### A table of carbon interstitials with their defect formation energy and density of states near the Fermi level

Each row is one of 9 carbon interstitials. The defect formation energy and density of states near the Fermi level come from calculations with PBEsol. The program was CP2K.

| crystal | crystal structure | defect | defect formation energy (eV) | DOS within 0.4 eV of the Fermi level (states/eV per atom) |
|---|---|---|---|---|
| Ta | bcc | C interstitial, cell of 33 atoms | −1.019 | 1.089 |
| HfNi5 | F-43m | C interstitial, cell of 25 atoms | 1.115 | 0.946 |
| Nb3Ge | Pm-3n | C interstitial, cell of 33 atoms | 1.474 | 0.874 |
| TaNbAl6 | C2/m | C interstitial, cell of 25 atoms | 1.679 | 0.223 |
| Li | fcc | C interstitial, cell of 37 atoms | 1.914 | 0.445 |
| Ru | hcp | C interstitial, cell of 37 atoms | 1.923 | 0.763 |
| ZrTaC2 | C2/m | C interstitial, cell of 33 atoms | 4.048 | 0.250 |
| Zr2Hf2C3N | R-3m | C interstitial, cell of 33 atoms | 4.553 | 0.205 |
| TaN | WC type | C interstitial, −1% biaxial strain in the (0001) plane, cell of 37 atoms | 6.311 | 0.128 |

Of all the crystals here, the C interstitial in Ta has the highest density of states near the Fermi level: 1.089 states/eV per atom. At the other end sits the C interstitial in TaN, with 0.128 states/eV per atom. Here defect formation energy and density of states near the Fermi level mostly move in opposite directions. A higher defect formation energy usually comes with a lower density of states near the Fermi level. The C interstitial in Ru is an exception. Its defect formation energy is higher than that of the C interstitial in TaNbAl6 (1.923 eV against 1.679 eV). Yet its density of states near the Fermi level is higher: 0.763 states/eV per atom against 0.223 states/eV per atom.